For 10 crystals that contain titanium we have calculated the density, density of states near the Fermi level and volume per atom with r2SCAN+SOC, using the unnamed code, and the results are collected in the following table. The mean atomic mass in the table is not a result of the calculations. It follows directly from the formula.

| crystal | structure | density (g/cm³) | DOS within 0.2 eV of the Fermi level (states/eV per atom) | volume per atom (Å³) | mean atomic mass (u) |
|---|---|---|---|---|---|
| ZrTiN2 | P-6m2 | 6.432 | 0.28 | 10.785 | 41.8 |
| TiNbAlC | P-3m1 | 5.247 | 0.29 | 14.222 | 44.9 |
| Ti2Ni | I4/mcm | 5.817 | 1.35 | 14.695 | 51.5 |
| HfTi2C3 | Immm | 7.838 | 0.13 | 10.956 | 51.7 |
| Ti2Nb | Cmcm | 5.942 | 1.21 | 17.573 | 62.9 |
| TiRu | CsCl type | 8.573 | 0.24 | 14.424 | 74.5 |
| Ti3Zn2W | P4/mmm | 8.118 | 0.75 | 15.621 | 76.4 |
| Ti2TaGe6 | C222 | 8.310 | 0.32 | 15.819 | 79.2 |
| Ti2AlPt | P3m1 | 8.237 | 0.72 | 16.017 | 79.4 |
| TiAgRuW | P4mm | 11.510 | 0.52 | 15.893 | 110.2 |

As a broad tendency, the crystals with the higher density of states near the Fermi level are also those with the larger volume per atom, but the tendency admits exceptions. Exceptions exist, and Ti2Ni and Ti2AlPt provide one. Although Ti2Ni has the higher density of states near the Fermi level of the two, 1.35 states/eV per atom against 0.72 states/eV per atom, its volume per atom of 14.695 Å³ is smaller than that of Ti2AlPt, 16.017 Å³. The density of states near the Fermi level spans a range from 0.13 states/eV per atom for HfTi2C3 up to 1.35 states/eV per atom for Ti2Ni.